This data set lists the volume per atom and density of 12 elemental crystals, all calculated with PBEsol+D3(BJ) in VASP.

```
crystal	volume per atom (Å³)	density (g/cm³)
Pd (fcc)	14.03	12.6
Mo (bcc)	14.94	10.7
Cd (fcc)	19.87	9.4
I (Immm)	34.34	6.1
Sb (I4/mmm)	25.08	8.1
Ge (Cmmm)	17.68	6.8
Cu (I4/mmm)	10.90	9.7
Rb (fcc)	80.27	1.8
Au (Pm-3m)	18.86	17.3
Rb (I4/mmm)	78.62	1.8
As (Cmce)	20.14	6.2
Ni (hcp)	10.14	9.6
```

There is a tendency, with some exceptions, for the volume per atom to be smaller in crystals where the density is higher. Not every pair follows the trend. Au, whose density is higher than that of Ni (17.3 g/cm³ versus 9.6 g/cm³), has a volume per atom of 18.86 Å³, which is larger than the 10.14 Å³ found for Ni. Compared with Ni, the crystal Au has a larger volume per atom but still a higher density. Its heavier atoms explain this: the mean atomic mass is 196.97 u for Au and 58.69 u for Ni.